For 12 crystals that contain platinum, I computed the Poisson's ratio and product of resistivity and mean free path with VASP at the PBEsol level, and the results are collected in the following table.

| crystal | structure | Poisson's ratio | resistivity × mean free path (×10⁻¹⁶ Ω m²) |
|---|---|---|---|
| AgPtW2 | Pmm2 | 0.335 | 13.126 |
| Al3CoNiPt | P4mm | 0.326 | 12.016 |
| Ag3Pt | Pmmm | 0.367 | 10.858 |
| PtSb | NiAs type | 0.385 | 10.531 |
| PtPb | NiAs type | 0.358 | 9.914 |
| MnPt | P4/mmm | 0.312 | 9.482 |
| LiCd2Pt | Heusler | 0.376 | 9.465 |
| In4Pt | Im-3m | 0.302 | 9.038 |
| PtRuW2 | Pmm2 | 0.284 | 8.364 |
| FeNi2Pt | Pmmm | 0.330 | 7.637 |
| PtRu3 | Cu3Au type | 0.241 | 4.056 |
| PtRh3 | Cu3Au type | 0.277 | 3.335 |

As a tendency, the product of resistivity and mean free path and the Poisson's ratio rise together: the crystals whose product of resistivity and mean free path is larger are mostly those whose Poisson's ratio is higher. Compared with LiCd2Pt, Al3CoNiPt has a larger product of resistivity and mean free path, 12.016 ×10⁻¹⁶ Ω m² against 9.465 ×10⁻¹⁶ Ω m². Its Poisson's ratio, however, is lower: 0.326 for Al3CoNiPt and 0.376 for LiCd2Pt. Another case I found runs against the trend as well. For AgPtW2 the product of resistivity and mean free path is 13.126 ×10⁻¹⁶ Ω m² and for PtSb it is 10.531 ×10⁻¹⁶ Ω m², so AgPtW2 has the larger product of resistivity and mean free path. Even so, the Poisson's ratio of AgPtW2, 0.335, is lower than that of PtSb, 0.385. MnPt and LiCd2Pt are almost alike in product of resistivity and mean free path, at 9.482 ×10⁻¹⁶ Ω m² and 9.465 ×10⁻¹⁶ Ω m², while their Poisson's ratio differs clearly, being 0.312 for MnPt and 0.376 for LiCd2Pt.